# Computed band gap and refractive index: crystals that contain titanium

The band gap and refractive index shown here for 9 crystals that contain titanium are calculated values. Quantum ESPRESSO 7.5 was used, with PBEsol as the method. The crystal structures had been relaxed with PBE before these calculations. The mean atomic mass is not a calculated result but follows from the formula.

\begin{tabular}{lrrr}
\hline
crystal & band gap (eV) & mean atomic mass (u) & long-wavelength refractive index \\
\hline
PbTiO3 (P4mm) & 1.906 & 61 & 2.497 \\
HfTiO4 (F-43m) & 4.016 & 48 & 1.640 \\
BaTiO3 (P4mm) & 1.773 & 47 & 2.424 \\
BaTiO3 (R3m) & 2.570 & 47 & 2.361 \\
BaTiO3 (Amm2) & 2.344 & 47 & 2.360 \\
BaSrTi2O6 (I4mm) & 1.804 & 42 & 2.437 \\
TiO2 (Fd-3m) & 3.226 & 27 & 1.797 \\
TiO2 (P6\_222) & 3.323 & 27 & 1.914 \\
TiSiC2 (P3m1) & 1.073 & 25 & 3.588 \\
\hline
\end{tabular}

For TiSiC2, a refractive index of 3.588 is calculated, which is the highest in the table. The lowest refractive index is that of HfTiO4, 1.640. Refractive index and band gap tend to run in opposite directions: where the refractive index is higher, the band gap is mostly smaller. PbTiO3 and BaTiO3 (P4mm) go against this. Although the refractive index of PbTiO3 (2.497) is higher than that of BaTiO3 (P4mm) (2.424), a larger band gap is obtained for PbTiO3: 1.906 eV against 1.773 eV.

The band gaps given here were calculated with PBEsol, which usually yields smaller values than measurement.